All values in the table are calculated. They cover the elastic constant C44 and volume per atom of 12 crystals that contain silicon and come from PET-OMAD-S runs in UPET.

| crystal | C44 (GPa) | volume per atom (Å³) |
|---|---|---|
| Si3Ge3N8 (R-3m) | 188 | 9.1 |
| MnSi (CsCl type) | 134 | 10.6 |
| Ti3Si5C8 (P-4) | 99 | 11.3 |
| Si2SnPb (P3m1) | 23 | 28.1 |
| RuMoSi (half-Heusler) | 90 | 15.8 |
| SiGe4Sn (I-4m2) | 40 | 24.0 |
| SiGe (P-3m1) | 39 | 21.2 |
| SiGe (wurtzite) | 40 | 21.2 |
| Si7SnC8 (F-43m) | 188 | 11.0 |
| ZrSiGe4N8 (R3m) | 99 | 10.3 |
| NiSi2 (fluorite) | 52 | 13.1 |
| SiGe (P6_3/mmc) | 41 | 21.2 |

Crystals with a higher elastic constant C44 tend to have a smaller volume per atom. Compare Si7SnC8 and ZrSiGe4N8: 188 GPa against 99 GPa for the elastic constant C44, but 11.0 Å³ against 10.3 Å³ for the volume per atom, so the volume per atom of Si7SnC8 is larger despite its higher elastic constant C44.